**Minimum direct gap and ionisation energy for a set of films that contain aluminium**

Below are 10 films that contain aluminium with their minimum direct gap and ionisation energy. The values come from calculations with r2SCAN, run in VASP. All structures had been relaxed with PBEsol first. That is a different method from the one used here.

```
crystal           crystal structure                   film  minimum direct gap (eV)  ionisation energy (eV)
Al5SbAs4(100)                 I-4m2                  8.2 Å                     1.50                   5.237
Al2B2PN3(010)                    Cm                  6.7 Å                     2.08                   5.092
AlH3(100)                      Pnnm                  8.1 Å                     3.54                   5.782
Al2GaAs3(100)                 I-4m2                  4.0 Å                     2.15                   5.756
Y2ScAlO6(11-20)                   –  8 Å, O at the surface                     4.29                   6.309
AlGa4P5(100)                  I-4m2                  5.8 Å                     0.93                   5.666
AlInB2Sb4(010)                   Cm                  4.0 Å                     1.22                   5.270
La2ScAlO6(11-20)                R-3                  8.3 Å                     4.19                   6.111
YScAlN3(11-20)                 P3m1                  8.0 Å                     1.27                   3.217
Al2PN(11-20)                    R3m                  8.6 Å                     1.37                   5.162
```

The minimum direct gap is largest for Y2ScAlO6(11-20) (4.29 eV) and smallest for AlGa4P5(100) (0.93 eV). Crystals with a larger minimum direct gap mostly have a higher ionisation energy. The tendency does not hold for Al2B2PN3(010) and AlGa4P5(100). The minimum direct gap of Al2B2PN3(010) is larger (2.08 eV, against 0.93 eV for AlGa4P5(100)). Its ionisation energy is lower (5.092 eV, against 5.666 eV). The mean minimum direct gap is 3.25 eV for the crystals that contain scandium. There are 3 of them. The mean for all other crystals is 1.83 eV.